### Table of minimum direct gaps for crystals of two elements

This file holds minimum direct gaps for 7 crystals of two elements. The values come from HSE06 calculations run in PySCF 2.15.1. Structure relaxation was done with PBEsol prior to the calculations listed here. The mean atomic mass is given by the formula of each crystal. It is not a result of the calculations.

| crystal | minimum direct gap (eV) | mean atomic mass (u) |
|---|---|---|
| SnO2 (P4_2/mnm) | 2.356 | 50.2 |
| GaP (zinc blende) | 2.693 | 50.3 |
| BAs (wurtzite) | 3.088 | 42.9 |
| SrTe (rock salt) | 3.316 | 107.6 |
| CaSe (rock salt) | 4.094 | 59.5 |
| RbBr (CsCl type) | 5.450 | 82.7 |
| CsBr (CsCl type) | 5.687 | 106.4 |

The table shows a trend. Where the minimum direct gap is larger, the mean atomic mass is mostly higher. RbBr is an exception. Its minimum direct gap is larger than that of SrTe (5.450 eV against 3.316 eV). Yet its mean atomic mass is lower: 82.7 u against 107.6 u. Among these crystals, the minimum direct gap of CsBr is largest, at 5.687 eV. The minimum direct gap of SnO2 is smallest, at 2.356 eV.